The table below covers 11 crystals of space group I-4m2 that contain sulfur and gives the formation energy, elastic constant C11, elastic constant C33 and mean nearest-neighbour distance of each. PET-MAD-S 1.6 calculations in UPET supply every value.

| crystal | formation energy (eV/atom) | C11 (GPa) | C33 (GPa) | mean nearest-neighbour distance (Å) |
|---|---|---|---|---|
| Hg5TeS4 | −0.207 | 75.93 | 57.3 | 2.604 |
| Cd3SeS2 | −0.803 | 81.79 | 66.2 | 2.567 |
| RbMg2AsS | −0.993 | 48.10 | 75.2 | 2.594 |
| In2CuAsS2 | −0.539 | 112.77 | 81.5 | 2.444 |
| Mg2Zn3SeS4 | −1.227 | 110.53 | 89.5 | 2.389 |
| Zn3Cd2SeS4 | −0.906 | 104.66 | 89.9 | 2.417 |
| Ga2CuAsS2 | −0.602 | 130.83 | 99.8 | 2.338 |
| Ga2CuPS2 | −0.650 | 138.80 | 107.5 | 2.313 |
| Zn3Be2SeS4 | −1.038 | 145.84 | 120.4 | 2.247 |
| Be5TeS4 | −1.033 | 167.38 | 134.0 | 2.154 |
| YInMoSiS8 | −0.842 | 64.94 | 136.9 | 2.264 |

The elastic constant C33 ranges from 57.3 GPa for Hg5TeS4 to 136.9 GPa for YInMoSiS8. The data show a tendency for the elastic constant C33 to fall as the mean nearest-neighbour distance rises, so crystals with a larger mean nearest-neighbour distance mostly show a lower elastic constant C33. RbMg2AsS and Cd3SeS2 run against this tendency: RbMg2AsS has the larger mean nearest-neighbour distance (2.594 Å against 2.567 Å), yet its elastic constant C33 is higher (75.2 GPa against 66.2 GPa).